### Crystals that contain bismuth: elastic constant C12, Poisson's ratio and elastic constant C33

This table holds elastic constant C12, Poisson's ratio and elastic constant C33 for 19 crystals that contain bismuth, each obtained from PBEsol calculations run in VASP.

| crystal | structure | C12 (GPa) | Poisson's ratio | C33 (GPa) |
|---|---|---|---|---|
| In2BiP | P-4m2 | 28.74 | 0.3330 | 67 |
| CdBi2O6 | P-31m | 117.46 | 0.3418 | 102 |
| Al3GaBiAs3 | R3m | 42.33 | 0.2809 | 121 |
| GaBi | wurtzite | 31.25 | 0.2815 | 88 |
| BaAuBi | P6_3/mmc | 52.43 | 0.2727 | 50 |
| Ca2BiI | P3m1 | 16.39 | 0.4079 | 48 |
| CsZnBi | P4/nmm | 7.86 | 0.2486 | 20 |
| GaInBi2 | P-4m2 | 22.27 | 0.3181 | 53 |
| Li2TaBiO6 | R3 | 51.54 | 0.2193 | 228 |
| Cu2SnBi | P-6m2 | 75.21 | 0.3262 | 144 |
| Sc3BiO6 | R3 | 142.83 | 0.3103 | 198 |
| NaBiO3 | R3c | 61.52 | 0.2595 | 145 |
| BaCaLi2Bi2 | P-3m1 | 13.92 | 0.1824 | 57 |
| NaTiSnBiO6 | R3 | 131.04 | 0.2935 | 196 |
| GaInBiAs | P-4m2 | 28.40 | 0.3151 | 69 |
| CuBiO2 | R-3m | 70.98 | 0.4164 | 202 |
| B6Bi | R-3m | 116.45 | 0.1849 | 301 |
| Bi4Te2Se | R-3m | 23.65 | 0.2668 | 51 |
| CaAlBiO | P6_3mc | 39.70 | 0.2568 | 81 |

Of all entries, B6Bi reaches the highest elastic constant C33 (301 GPa), while CsZnBi has the lowest (20 GPa). Where the elastic constant C12 is higher, the elastic constant C33 is usually higher too.

Counterexample: CdBi2O6, elastic constant C12 117.46 GPa, elastic constant C33 102 GPa, against Li2TaBiO6, elastic constant C12 51.54 GPa, elastic constant C33 228 GPa. The elastic constant C12 is higher for CdBi2O6, the elastic constant C33 lower. The elastic constant C12 barely differs between BaAuBi (52.43 GPa) and Li2TaBiO6 (51.54 GPa). The elastic constant C33 does: 50 GPa against 228 GPa.